Density of states near the Fermi level and distance to the site's neighbours for a set of point defects in crystals that contain hafnium

Below are the density of states near the Fermi level and distance to the site's neighbours of 7 point defects in crystals that contain hafnium. They come from PBEsol calculations in GPAW.

<table>
<tr><th>crystal</th><th>crystal structure</th><th>defect</th><th>DOS within 0.4 eV of the Fermi level (states/eV per atom)</th><th>mean distance to neighbours (Å)</th></tr>
<tr><td>ZrHf2C3</td><td>P2/m</td><td>16.7% B</td><td>0.222</td><td>2.3699</td></tr>
<tr><td>ZrHfN2</td><td>P-6m2</td><td>25% C</td><td>0.258</td><td>2.2681</td></tr>
<tr><td>Zr3HfCN3</td><td>I4mm</td><td>16.7% O</td><td>0.280</td><td>2.3500</td></tr>
<tr><td>ZrHfSeC</td><td>R3m</td><td>14.3% P, −2.4% biaxial strain in the (0001) plane</td><td>0.287</td><td>2.6959</td></tr>
<tr><td>HfTiSi2Ge2</td><td>F222</td><td>16.7% Sc</td><td>0.366</td><td>2.8227</td></tr>
<tr><td>HfTi3N2</td><td>Amm2</td><td>16.7% Sn</td><td>0.542</td><td>2.4051</td></tr>
<tr><td>HfAl</td><td>P4/mmm</td><td>25% Nb</td><td>0.639</td><td>2.9329</td></tr>
</table>

The density of states near the Fermi level ranges from 0.222 states/eV per atom for ZrHf2C3 with 16.7% B to 0.639 states/eV per atom for HfAl with 25% Nb. In most cases, a higher density of states near the Fermi level goes with a larger distance to the site's neighbours. ZrHfN2 with 25% C and ZrHf2C3 with 16.7% B go against this trend. The density of states near the Fermi level of ZrHfN2 with 25% C is higher (0.258 states/eV per atom against 0.222 states/eV per atom). Yet its distance to the site's neighbours is smaller: 2.2681 Å against 2.3699 Å. The mean density of states near the Fermi level is 0.262 states/eV per atom among the 4 crystals that contain zirconium and 0.516 states/eV per atom among the remaining ones.